## Table of change in volume per atom and distance to the site's neighbours for lead-doped crystals that contain nitrogen

The table lists the change in volume per atom and distance to the site's neighbours of 11 lead-doped crystals that contain nitrogen. All values were calculated with PBEsol in VASP 6.6.1.

\begin{tabular}{lrrrr}
\hline
crystal & crystal structure & defect & change in volume (\%) & mean distance to neighbours (Å) \\
\hline
Ti2InN & P6\_3/mmc & Pb-doped, cell of 32 atoms & 0.455 & 3.0114 \\
GaIn2N3 & P3m1 & Pb-doped, cell of 36 atoms & 1.126 & 2.1940 \\
GaInAsN & P3m1 & Pb-doped, cell of 36 atoms & 1.465 & 2.4830 \\
Al2GaIn2N5 & R3m & Pb-doped, cell of 30 atoms & 1.469 & 2.2240 \\
Sc2Ga5InN8 & P-42m & Pb-doped, cell of 32 atoms & 2.056 & 2.2211 \\
Ga4AsN3 & P-43m & Pb-doped, cell of 32 atoms & 2.702 & 2.3399 \\
YScGaN3 & P3m1 & Pb-doped, cell of 24 atoms & 3.334 & 2.2962 \\
Zr2HfN3 & P-3m1 & Pb-doped, cell of 24 atoms & 3.514 & 2.4530 \\
GaAlN2 & Pmn2\_1 & Pb-doped, cell of 32 atoms & 3.634 & 2.2461 \\
KNa2BN2 & I4/mmm & Pb-doped, cell of 30 atoms & 4.350 & 2.6637 \\
Al2Ga3InN6 & Pm & Pb-doped, cell of 24 atoms & 5.464 & 2.2169 \\
\hline
\end{tabular}

For Pb-doped Ti2InN, the distance to the site's neighbours is 3.0114 Å. No other crystal here reaches that. At the other end stands Pb-doped GaIn2N3, with 2.1940 Å. Here the change in volume per atom does not follow the distance to the site's neighbours in any clear pattern. The distance to the site's neighbours is almost equal for Pb-doped Sc2Ga5InN8 (2.2211 Å) and Pb-doped Al2Ga3InN6 (2.2169 Å). The change in volume per atom is not: 2.056 % for Pb-doped Sc2Ga5InN8, 5.464 % for Pb-doped Al2Ga3InN6. Of the crystals listed, 8 contain gallium. Their distance to the site's neighbours averages 2.2776 Å, against 2.7094 Å for the others.